Calculated density and lattice parameter a for crystals of the CsCl type

The values of density and lattice parameter a shown here for 10 crystals of the CsCl type come from r2SCAN calculations carried out in VASP. The mean atomic mass depends only on the formula, so it is not an outcome of the calculations.

```
crystal  mean atomic mass (u)  density (g/cm³)   a (Å)
CdW                    148.12             14.3  3.2559
TaSb                   151.35             12.8  3.4005
AlCu                    45.26              5.8  2.9566
LiOs                    98.58             13.8  2.8745
FeCo                    57.39              8.4  2.8361
WS                     107.95             12.7  3.0415
CrN                     33.00              5.3  2.7441
HfPt                   186.79             17.1  3.3094
TaRu                   141.01             14.8  3.1601
CuF                     41.27              6.7  2.7376
```

The lattice parameter a is largest for TaSb and smallest for CuF, at 3.4005 Å and 2.7376 Å respectively. A larger lattice parameter a tends to go with a higher mean atomic mass, although not in every case. One exception is TaSb against HfPt: TaSb has the larger lattice parameter a (3.4005 Å against 3.3094 Å), yet its mean atomic mass is lower, at 151.35 u compared with 186.79 u.